**Table of formation energy and minimum direct gap for crystals of space group R3**

Calculations with PBE in VASP supply the formation energy and minimum direct gap of the 16 crystals of space group R3 shown below. The column of mean atomic mass is derived from the chemical formulae rather than from the calculations.

```
crystal     mean atomic mass (u)  formation energy (eV/atom)  minimum direct gap (eV)
ZnSn5Se6                      94                     -0.3455                    0.872
LaGaBi2O6                     72                     -1.8493                    2.524
Sc2AlGaSe6                    66                     -1.1235                    1.272
LuIn3O6                       62                     -2.0766                    1.908
Mg5ZnSe6                      55                     -1.1608                    2.267
Zn2GePbO6                     51                     -1.2568                    0.181
LuScAlInO6                    46                     -2.8350                    3.747
Y2Sc3GaN6                     39                     -1.4236                    2.020
Li5AuCl6                      37                     -1.5339                    2.664
YAlGa2O6                      35                     -2.4924                    3.461
Si5GeSnC5                     33                      0.0968                    2.187
Mg5ZnS6                       32                     -1.3174                    3.086
LiNb2HO6                      29                     -2.2019                    3.260
MgTi2ZnO6                     28                     -2.6916                    3.262
SnC7                          25                      1.4239                    1.021
Mg5ZnO6                       24                     -2.4598                    2.802
```

At the upper end of the range in minimum direct gap stands LuScAlInO6, with 3.747 eV. At the lower end stands Zn2GePbO6, with 0.181 eV. Crystals with a higher formation energy tend, on the whole, to have a smaller minimum direct gap.

Compare Si5GeSnC5 and Zn2GePbO6: the formation energy is higher for Si5GeSnC5 (0.0968 eV/atom against -1.2568 eV/atom), whereas the minimum direct gap of Si5GeSnC5 is larger (2.187 eV against 0.181 eV). This does not follow the tendency. Taking separately the 3 crystals that contain tin, one obtains a mean minimum direct gap of 1.360 eV. The remaining crystals give 2.496 eV. Down one group of the periodic table, with all other elements unchanged, the minimum direct gap does not change in a single direction: Mg5ZnO6 2.802 eV, Mg5ZnS6 3.086 eV, Mg5ZnSe6 2.267 eV.